**Band gaps for a set of crystals of space group I4/m that contain oxygen**

Below are calculated values of band gaps for 6 crystals of space group I4/m that contain oxygen. The calculations used PBEsol in VASP 6.6.1. All calculations start from structures that had been relaxed with PBE. Mean atomic masses are taken from the formulas.

\begin{tabular}{lrr}
\hline
crystal & band gap (eV) & mean atomic mass (u) \\
\hline
Li4NbO4 & 0.00 & 20.5 \\
Ca2VSbO6 & 0.00 & 34.9 \\
Sr2ZrRuO6 & 0.00 & 46.4 \\
Sr2RuMoO6 & 0.29 & 46.8 \\
Sr2TiPbO6 & 1.50 & 52.6 \\
PbZrO3 & 2.33 & 69.3 \\
\hline
\end{tabular}

In this table, the band gap tends to be larger where the mean atomic mass is higher.